Single layers compared by in-plane Young's modulus and effective hole mass

Below are in-plane Young's modulus and effective hole mass of 7 single layers, calculated with LDA using CP2K.

```
crystal	in-plane Young's modulus (N/m)	hole mass (mₑ)
GeTe	52.24	0.088
GeSe	48.90	0.120
GeS	32.82	0.210
BiSbTe3	60.00	0.356
BN	282.24	0.617
Sb2Se3	73.90	0.860
CdCl2	27.97	0.964
```

BN has the highest in-plane Young's modulus (282.24 N/m), CdCl2 the lowest (27.97 N/m). I see no consistent link between the in-plane Young's modulus and the effective hole mass in these data.